Indium-doped crystals that contain germanium: distance to the site's neighbours and maximum gap near the Fermi level

We compute the distance to the site's neighbours and maximum gap near the Fermi level of 16 indium-doped crystals that contain germanium with r2SCAN, using VASP, and collect the results in the table.

| crystal | crystal structure | defect | mean distance to neighbours (Å) | max. gap near the Fermi level (eV) |
|---|---|---|---|---|
| HfGeSn2O8 | Immm | In-doped, cell of 24 atoms | 2.1371 | 2.28 |
| MgGeN2 | R-3m | In-doped, cell of 28 atoms | 2.2535 | 2.36 |
| Zn2GeSnO6 | R3 | In-doped, cell of 40 atoms | 2.0808 | 1.82 |
| Mg2SiGeO6 | R3 | In-doped, cell of 40 atoms | 2.1072 | 4.68 |
| ZrGeO4 | I4_1/a | In-doped, cell of 24 atoms | 2.0354 | 4.39 |
| Si5Ge7 | P3m1 | In-doped, cell of 36 atoms | 2.5522 | 0.55 |
| GeSnO4 | I-4m2 | In-doped, cell of 30 atoms | 2.1253 | 1.83 |
| SiGe5N8 | I-4 | In-doped, cell of 28 atoms | 2.0875 | 1.75 |
| Si7Ge | Amm2 | In-doped, cell of 32 atoms | 2.5431 | 0.29 |
| ZnGeN2 | R-3m | In-doped, cell of 28 atoms | 2.2562 | 1.03 |
| Li2CdGeSe4 | I-42m | In-doped, cell of 40 atoms | 2.6465 | 1.61 |
| Si3Ge | Pmc2_1 | In-doped, cell of 32 atoms | 2.5424 | 0.24 |
| GeC | R3m | In-doped, cell of 30 atoms | 2.1708 | 1.99 |
| ZnGeO3 | R3c | In-doped, cell of 40 atoms | 2.0754 | 1.99 |
| SiGe3 | C2/m | In-doped, cell of 32 atoms | 2.5635 | 0.37 |
| Si5GeSnC5 | R3 | In-doped, cell of 24 atoms | 2.1601 | 1.32 |

A larger maximum gap near the Fermi level tends to go with a smaller distance to the site's neighbours in this set. One exception involves In-doped MgGeN2 and In-doped SiGe5N8. The maximum gap near the Fermi level of In-doped MgGeN2 is larger (2.36 eV against 1.75 eV), but its distance to the site's neighbours is larger (2.2535 Å against 2.0875 Å). Of all entries, In-doped Li2CdGeSe4 has the largest distance to the site's neighbours, at 2.6465 Å, and In-doped ZrGeO4 has the smallest, at 2.0354 Å.